A table of Young's modulus, Poisson's ratio, volume per atom and bulk modulus for crystals of space group P-1

We used UPET with PET-MAD-S 1.6+D3(BJ) to calculate the Young's modulus, Poisson's ratio, volume per atom and bulk modulus of 12 crystals of space group P-1, and the table summarizes what came out.

```
crystal	Young's modulus (GPa)	Poisson's ratio	volume per atom (Å³)	bulk modulus (GPa)
ZrHf3Se8	55	0.222	25.175	33
Cd3Br2Cl4	28	0.285	26.226	22
H6Se4C13	10	0.330	13.943	10
Bi6Te3Se4S2	46	0.275	30.110	34
Re3S4Cl	51	0.238	20.297	33
HgH4C3NCl2	13	0.337	13.800	13
Hg4Se3S	27	0.300	26.690	22
HgH4C3Br2N	14	0.306	15.194	12
V2AlBiO8	116	0.290	11.168	92
SnAs2H22C16Br6F2	11	0.306	13.698	9
HgH4C3NF2	24	0.345	9.904	26
HgH4C3I2N	11	0.309	17.735	10
```

Of all the crystals listed, V2AlBiO8 has the highest Young's modulus (116 GPa) and H6Se4C13 the lowest (10 GPa). There is a general tendency for the bulk modulus to be higher where the Young's modulus is higher. ZrHf3Se8 and Bi6Te3Se4S2 run against this tendency. Although the Young's modulus of ZrHf3Se8 is higher, 55 GPa as against 46 GPa, its bulk modulus (33 GPa) is lower than that of Bi6Te3Se4S2 (34 GPa).